For 13 crystals that contain gallium, the minimum direct gaps were calculated with PBE using FLEUR and are given below. The crystal structures were relaxed beforehand with PBEsol. Unlike the other columns, the mean atomic mass requires no calculation beyond the formula.

```
crystal	structure	minimum direct gap (eV)	mean atomic mass (u)
Al3GaO6	R-3	4.832	25
AlGaO3	R-3	4.310	29
ScAlGa2O6	R3	4.265	31
GaAlN2	P4/nmm	2.302	31
AlGa5N6	Cm	2.282	38
NbGaO4	I-4m2	2.127	38
Al2GaAsP2	P3m1	1.706	43
Al5GaAg6O12	P-31m	1.591	43
Sc4GaN5	I4/m	1.387	32
GaP	R-3m	1.263	50
GaAlAs2	Pmc2_1	1.057	62
ScGaN2	P-6m2	0.458	36
AlGaSbAs	R3m	0.424	73
```

The minimum direct gap and the mean atomic mass tend to run in opposite directions: a larger minimum direct gap usually comes with a lower mean atomic mass. Al2GaAsP2 does not follow this tendency: its minimum direct gap is larger than that of ScGaN2 (1.706 eV compared with 0.458 eV), yet its mean atomic mass is higher (43 u compared with 36 u). Sc4GaN5 and AlGa5N6 form another exception. Although AlGa5N6 has the larger minimum direct gap of the two, at 2.282 eV compared with 1.387 eV, its mean atomic mass of 38 u is higher than the 32 u of Sc4GaN5. Crystals that contain oxygen, 5 in this table, reach a mean minimum direct gap of 3.425 eV. The remaining crystals have a mean of 1.360 eV.